Computed formation energy and minimum direct gap for crystals that contain sulfur

The entries in the table are the formation energy and minimum direct gap of 18 crystals that contain sulfur, computed with PBE+D3 in VASP. The column with the mean atomic mass is taken from the formula of each crystal rather than computed.

| crystal | structure | formation energy (eV/atom) | minimum direct gap (eV) | mean atomic mass (u) |
|---|---|---|---|---|
| SiGeS4 | I-4 | -0.563 | 2.486 | 38.2 |
| Al2SeS | P-6m2 | -0.815 | 2.351 | 41.2 |
| Al4Se3S | P3m1 | -0.762 | 2.142 | 47.1 |
| Zn2SeS | P3m1 | -0.775 | 1.524 | 60.4 |
| Zn2SeS | R3m | -0.780 | 1.484 | 60.4 |
| Al4TeSe2S | P3m1 | -0.637 | 1.350 | 53.2 |
| Na2S3 | Cmc2_1 | -0.798 | 1.347 | 28.4 |
| Al4Te2SeS | P3m1 | -0.531 | 1.155 | 59.3 |
| Cd3Sn3Se5S | P3m1 | -0.411 | 1.008 | 93.4 |
| Ga2SeS | P-6m2 | -0.651 | 1.001 | 62.6 |
| GaInS2 | P6_3mc | -0.630 | 0.926 | 62.2 |
| Ga4TeSe2S | P3m1 | -0.534 | 0.603 | 74.6 |
| ZnCd2Hg2S5 | Imm2 | -0.513 | 0.499 | 85.2 |
| In2SeS | P-6m2 | -0.560 | 0.448 | 85.2 |
| Ga4TeSeS2 | P3m1 | -0.551 | 0.382 | 68.7 |
| In4Se3S | P3m1 | -0.545 | 0.378 | 91.0 |
| Ga4Te2SeS | P3m1 | -0.460 | 0.277 | 80.6 |
| Cu2ZnSnS4 | I-4 | -0.545 | 0.170 | 54.9 |

As a rule, though not always, a crystal with a larger minimum direct gap has a lower mean atomic mass. An exception is found in Cd3Sn3Se5S and Cu2ZnSnS4, where the crystal with the larger minimum direct gap, Cd3Sn3Se5S (1.008 eV against 0.170 eV), has the higher mean atomic mass, 93.4 u against 54.9 u. Of the crystals listed, SiGeS4 has the largest minimum direct gap, 2.486 eV, and Cu2ZnSnS4 the smallest, 0.170 eV. Cd3Sn3Se5S and Ga2SeS have nearly the same minimum direct gap (1.008 eV and 1.001 eV), but clearly different values of mean atomic mass, 93.4 u and 62.6 u. Taking the 4 crystals that contain aluminium as one group and the rest as another, the mean minimum direct gap comes to 1.750 eV and 0.895 eV.